# Crystals of three elements: calculated band gap, formation energy and volume per atom

We have now completed TPSS calculations in VASP for 15 crystals of three elements, and the table below gives the resulting band gap, formation energy and volume per atom for each of them.

```
crystal               band gap (eV)  formation energy (eV/atom)  volume per atom (Å³)
Ca3TeC (Pm-3m)                0.000                      −0.664                 25.46
LaAl2Pb2 (P-3m1)              0.000                      −0.031                 28.51
Hf4CN3 (Pm-3m)                0.000                      −1.713                 11.80
Si6Ge7Sn (R3m)                0.000                       0.068                 22.86
Ti3RuOs2 (P-3m1)              0.000                      −0.747                 14.53
Al2PN (R3m)                   0.000                      −0.708                 15.14
TaIrSi2 (Pmc2_1)              0.000                      −0.327                 14.51
Al2TeSe (P4/mmm)              0.000                      −0.003                 20.81
Pt2SiGe (Pmc2_1)              0.000                      −0.537                 15.81
VFeSb (half-Heusler)          0.446                      −0.179                 15.80
SiGeO4 (I4_1md)               2.858                      −2.196                  8.82
LiGaO2 (I4_1/amd)             3.388                      −2.028                  8.80
Ga2Si2O7 (C2/m)               3.760                      −2.384                 10.55
SrZrO3 (R-3c)                 3.791                      −3.370                 14.10
ZrHfO4 (P-4m2)                4.359                      −3.532                 11.18
```

In most cases, the crystals whose formation energy is higher are also those whose volume per atom is larger. This tendency does not hold everywhere. VFeSb has a higher formation energy than Ca3TeC (−0.179 eV/atom against −0.664 eV/atom), yet its volume per atom of 15.80 Å³ is smaller than the 25.46 Å³ of Ca3TeC. Among these crystals, LaAl2Pb2 has the largest volume per atom, at 28.51 Å³, while LiGaO2 has the smallest, at 8.80 Å³.